# Table of ionisation energy, band gap and electron affinity for films with (001) faces that contain oxygen

The ionisation energy, band gap and electron affinity shown here were obtained from LAK calculations in VASP 6.6.1 for 8 films with (001) faces that contain oxygen. For the geometry, structures that had previously been relaxed with r2SCAN were used.

| crystal | crystal structure | film | ionisation energy (eV) | band gap (eV) | electron affinity (eV) |
|---|---|---|---|---|---|
| ZrGeO4(001) | I4_1/a | 10.5 Å | 7.888 | 4.7 | 3.2 |
| BaGeO3(001) | P2_12_12_1 | 12.8 Å | 5.475 | 4.1 | 1.4 |
| TiO2(001) | C2/m | 12.5 Å | 7.284 | 3.1 | 4.2 |
| BaO2(001) | I4/mmm | 10.1 Å | 4.701 | 3.0 | 1.7 |
| Al4GeO8(001) | C2/m | 7.6 Å | 6.903 | 2.7 | 4.2 |
| MgGeO3(001) | Pnma | 9.9 Å | 7.163 | 2.7 | 4.5 |
| Ge2SnO6(001) | C2/c | 10.6 Å | 7.530 | 1.9 | 5.6 |
| SnO2(001) | Pbcn | 13.1 Å | 7.578 | 1.2 | 6.4 |

Of all the crystals in the table, ZrGeO4(001) had the largest band gap (4.7 eV), and SnO2(001) had the smallest band gap (1.2 eV). I found that a larger electron affinity usually went together with a smaller band gap. The trend was broken by ZrGeO4(001) and BaGeO3(001): although the electron affinity of ZrGeO4(001) (3.2 eV) was larger than that of BaGeO3(001) (1.4 eV), its band gap (4.7 eV) was larger than that of BaGeO3(001) (4.1 eV).